Crystals that contain molybdenum compared by transverse speed of sound, longitudinal speed of sound and density

This table gives transverse speed of sound, longitudinal speed of sound and density for 16 crystals that contain molybdenum. None of these values are measured. They come from EAM calculations carried out in LAMMPS.

```
crystal,transverse speed of sound (km/s),longitudinal speed of sound (km/s),density (g/cm³)
CoMo2 (I4/mcm),3.6,6.593,9.7
TiMo7 (Cmmm),3.4,6.319,9.4
WMo8 (I4/mmm),3.4,6.296,11.2
Ti2Mo5 (C2/m),3.4,6.226,8.5
WMo3 (Fm-3m),3.3,6.188,12.4
WMo2 (I4/mmm),3.2,6.019,13.2
W3Mo5 (C2),3.2,5.872,13.6
TiMo2 (cubic Laves),3.0,5.804,7.6
WMo (Cmme),3.1,5.698,14.7
WMo (P4/nmm),3.1,5.695,14.7
TaWMo4 (Cmme),3.0,5.684,12.9
Ta3Mo5 (Pmmm),2.8,5.358,13.0
TaW2Mo2 (C2/m),2.8,5.315,15.2
Ta2WMo2 (Fmmm),2.6,5.061,14.8
Ta4Co2WMo (P4/mmm),1.9,4.010,14.6
Pt5Mo (P-62m),1.6,3.986,19.3
```

Looking at the density column, the largest value is 19.3 g/cm³ for Pt5Mo and the smallest is 7.6 g/cm³ for TiMo2. Crystals with a higher longitudinal speed of sound mostly have a lower density, though this is a tendency and not a strict rule. WMo8 and TiMo2 go against this trend. WMo8 has the higher longitudinal speed of sound of the two (6.296 km/s against 5.804 km/s), yet its density (11.2 g/cm³) is higher than that of TiMo2 (7.6 g/cm³). Compare Ta4Co2WMo and Pt5Mo. Their longitudinal speeds of sound are almost equal, 4.010 km/s and 3.986 km/s, while the density is 14.6 g/cm³ for Ta4Co2WMo and 19.3 g/cm³ for Pt5Mo. Of the crystals in the table, 3 contain titanium. Their mean density is 8.5 g/cm³, while the others average 13.8 g/cm³.